Calculated mean nearest-neighbour distance and formation energy of crystals of space group Pmm2

The table below lists the mean nearest-neighbour distance and formation energy of 10 crystals of space group Pmm2. All values were calculated with PET-OMat-S in UPET 0.3.1.

| crystal | mean nearest-neighbour distance (Å) | formation energy (eV/atom) |
|---|---|---|
| In3Cu3AgSn | 2.671 | 0.032 |
| Al4Ni2IrRu | 2.522 | -0.744 |
| ZrCo3Si4 | 2.372 | -0.382 |
| Co2NiPtSi4 | 2.351 | -0.461 |
| YHfNbAl | 3.012 | 0.007 |
| HfTi3C2N2 | 2.159 | -1.377 |
| HfVW2Si4 | 2.558 | -0.181 |
| In5Ni6Cu | 2.558 | -0.125 |
| Zn3Ag3Sn2 | 2.827 | 0.039 |
| ZrHf3Si4 | 2.711 | -0.487 |

On the whole, the mean nearest-neighbour distance increased with the formation energy, so that crystals with a higher formation energy mostly had a larger mean nearest-neighbour distance. A comparison of HfVW2Si4 and ZrHf3Si4 gave a contrary result: HfVW2Si4 had a higher formation energy (-0.181 eV/atom, against -0.487 eV/atom for ZrHf3Si4), but its mean nearest-neighbour distance was smaller (2.558 Å, against 2.711 Å). Of the crystals in the table, Zn3Ag3Sn2 had the highest formation energy, at 0.039 eV/atom, and HfTi3C2N2 the lowest, at -1.377 eV/atom.